### Table of calculated formation energy, maximum atomic spin moment and volume per atom: crystals of space group P4/mmm

We calculate the formation energy, maximum atomic spin moment and volume per atom of 17 crystals of space group P4/mmm with PBE+U, using VASP 6.6.1, and collect the values in the table below. The mean atomic mass column derives from the formula of each crystal, not from the calculations.

```
crystal      formation energy (eV/atom)  max. spin moment of an atom (μB)  volume per atom (Å³)  mean atomic mass (u)
EuAl3Ru                           −0.33                               6.7                  18.8                 66.80
Ba4Zr3VO12                        −3.51                               1.0                  14.6                 53.30
LaGdCr2O6                         −3.04                               6.8                  11.8                 49.61
BaLaV2O6                          −3.05                               1.4                  12.6                 47.41
Ba2YFe3O8                         −2.57                               4.2                  13.3                 47.08
Cs2MgCoF6                         −3.01                               2.8                  15.5                 46.30
Sr4Mn3MoO12                       −2.59                               3.9                  12.3                 40.16
Sr4Cr3MoO12                       −2.71                               2.9                  12.2                 39.72
Rb3MgCo2F9                        −2.92                               2.8                  14.4                 37.97
Rb2MgCoF6                         −3.08                               2.8                  14.3                 36.82
LaGd3B24                          −0.45                               6.9                  10.0                 31.07
K3CoNi2F9                         −2.67                               2.8                  13.7                 30.97
Ba2GdB16C2                        −0.27                               6.9                  10.3                 29.95
KNaMnF4                           −2.93                               4.7                  16.2                 27.57
K2MgCoF6                          −3.11                               2.8                  13.6                 27.54
Na4MnCuF8                         −2.66                               4.6                  14.4                 25.89
Na2MgCoF6                         −3.01                               2.8                  12.7                 24.32
```

The maximum atomic spin moment hardly separates LaGdCr2O6 (6.8 μB) from Ba2GdB16C2 (6.9 μB), while the formation energy does: −3.04 eV/atom against −0.27 eV/atom. Ranking the crystals by maximum atomic spin moment and by formation energy gives broadly similar orders, with a larger maximum atomic spin moment usually meaning a higher formation energy. LaGdCr2O6 departs from this tendency: its maximum atomic spin moment is larger than that of K3CoNi2F9 (6.8 μB against 2.8 μB), yet its formation energy is lower (−3.04 eV/atom against −2.67 eV/atom). For the 3 crystals that contain gadolinium, the mean maximum atomic spin moment comes to 6.9 μB. The remaining crystals average 3.3 μB.